Calculations with r2SCAN in the unnamed plane-wave code provided the band gap, effective hole mass and mean nearest-neighbour distance of 9 crystals of space group P-6m2 that contain oxygen, which are listed in the table below.

| crystal | band gap (eV) | hole mass (mₑ) | mean nearest-neighbour distance (Å) |
|---|---|---|---|
| LaLuO3 | 2.245 | 1.81 | 2.2982 |
| LaScO3 | 1.955 | 1.55 | 2.2212 |
| LaScIn2O6 | 1.680 | 0.88 | 2.1700 |
| ScAlBi2O6 | 1.613 | 1.44 | 2.0464 |
| Sc2AlBiO6 | 2.285 | 0.90 | 2.0351 |
| Y2ScAlO6 | 3.634 | 1.49 | 2.0115 |
| LuSc2AlO6 | 4.011 | 1.31 | 2.0066 |
| ScAlGa2O6 | 3.300 | 0.80 | 1.9492 |
| Sc2AlGaO6 | 3.866 | 1.19 | 1.9374 |

Crystals with a larger band gap tend to have a smaller mean nearest-neighbour distance. The trend does not hold for LaLuO3 and ScAlBi2O6. Although the band gap of LaLuO3 is larger, at 2.245 eV compared with 1.613 eV, its mean nearest-neighbour distance is larger: 2.2982 Å against 2.0464 Å. The largest band gap in the table belongs to LuSc2AlO6 (4.011 eV), the smallest to ScAlBi2O6 (1.613 eV). Calculations such as these cannot establish that every crystal here can be made, and some of the crystals exist only on paper.